## Point defects in crystals that contain titanium compared by density of states near the Fermi level, distance to the site's neighbours and change in volume per atom

The following table collects calculated density of states near the Fermi level, distance to the site's neighbours and change in volume per atom for 9 point defects in crystals that contain titanium. We obtain them with r2SCAN in VASP 6.6.1.

```
crystal    crystal structure                      defect  DOS within 0.4 eV of the Fermi level (states/eV per atom)  mean distance to neighbours (Å)  change in volume (%)
TiNb7N8                 Pmm2                    14.3% Ta                                                      0.262                           2.1976                   0.0
TiMoP2                  Imm2  As-doped, cell of 36 atoms                                                      0.280                           2.5442                   0.7
ZrTiCN                   R3m   B-doped, cell of 32 atoms                                                      0.316                           2.2759                   0.7
TiVSi4                P2_1/m                    12.5% Zn                                                      0.319                           2.7139                   0.6
TiRu               CsCl type                    12.5% Zn                                                      0.338                           2.6643                  -1.1
HfTi3N4                 R-3m   O-doped, cell of 32 atoms                                                      0.385                           2.2594                   0.2
Ti6CN5                  P2/m                     8.33% V                                                      0.402                           2.1193                  -0.8
TiRuO4               P-42_1m                     6.25% N                                                      0.483                           2.0606                   1.1
Ti2WMoSi4               Pmm2                      25% Sb                                                      0.540                           2.9389                   9.2
```

The distance to the site's neighbours ranges from 2.0606 Å for TiRuO4 with 6.25% N to 2.9389 Å for Ti2WMoSi4 with 25% Sb. The data give no clear link between the distance to the site's neighbours and the change in volume per atom.